Density, formation energy and mean nearest-neighbour distance of crystals that contain aluminium

This table contains calculated values of density, formation energy and mean nearest-neighbour distance for 6 crystals that contain aluminium. The calculations used PBEsol and were carried out in VASP. Mean atomic mass is listed for reference. It is determined by the formula and not by the calculations.

| crystal | density (g/cm³) | formation energy (eV/atom) | mean atomic mass (u) | mean nearest-neighbour distance (Å) |
|---|---|---|---|---|
| AlNiCu2Ag (Pm) | 8.18 | 0.0692 | 64.13 | 2.5421 |
| Al3Cu4Ag3 (P3m1) | 7.70 | -0.0190 | 65.87 | 2.6040 |
| AlGa2As3N6 (Cm) | 4.92 | -0.1782 | 39.60 | 1.8836 |
| Mn4AlGa3 (Pmmm) | 7.41 | -0.1785 | 56.99 | 2.5967 |
| Al4AsP3 (R-3m) | 3.47 | -0.3356 | 34.47 | 2.5165 |
| YAlSe3 (Imma) | 5.11 | -1.2067 | 70.56 | 2.5897 |

In general, where the mean atomic mass is higher, the mean nearest-neighbour distance is larger too. Compare AlNiCu2Ag (mean atomic mass 64.13 u, mean nearest-neighbour distance 2.5421 Å) with Mn4AlGa3 (mean atomic mass 56.99 u, mean nearest-neighbour distance 2.5967 Å). Here the crystal with the higher mean atomic mass has the smaller mean nearest-neighbour distance. Of all entries, Al3Cu4Ag3 has the largest mean nearest-neighbour distance, 2.6040 Å, and AlGa2As3N6 the smallest, 1.8836 Å.